Shear modulus and longitudinal speed of sound computed for crystals of four elements

For 14 crystals of four elements, shear modulus and longitudinal speed of sound were computed at the PBEsol level with the unnamed plane-wave code, as listed below.

| crystal | structure | shear modulus (GPa) | longitudinal speed of sound (km/s) |
|---|---|---|---|
| Al4GaB7N12 | P3m1 | 168.23 | 11.488 |
| ZrHfCO | P3m1 | 129.67 | 6.194 |
| HfTiSi2Ge2 | F222 | 101.04 | 5.991 |
| Mg2Sb3AsO12 | Cmm2 | 100.95 | 7.345 |
| V4Fe4BiAs3 | P-43m | 75.28 | 5.907 |
| Sc2AlIn3N6 | Cm | 53.10 | 6.405 |
| NbAlPC | P3m1 | 48.42 | 6.896 |
| Y3Sc2InAs6 | P3m1 | 43.19 | 4.967 |
| ZnAl2SiAs4 | I-42m | 41.49 | 5.536 |
| AlGa3Sb2As2 | Cmm2 | 34.80 | 4.554 |
| Ga3In3Sb2As4 | Cm | 28.31 | 4.085 |
| Ba2Ag2BiAs | P-3m1 | 26.39 | 3.319 |
| Ga3In3Sb5As | Cm | 25.07 | 3.817 |
| RbAuI2Br | P-1 | 4.44 | 1.855 |

Crystals with a higher longitudinal speed of sound mostly have a higher shear modulus as well. NbAlPC and HfTiSi2Ge2 go against this: NbAlPC has the higher longitudinal speed of sound (6.896 km/s against 5.991 km/s), yet its shear modulus is lower, 48.42 GPa against 101.04 GPa. Al4GaB7N12 has the highest shear modulus in the table, 168.23 GPa, and RbAuI2Br the lowest, 4.44 GPa.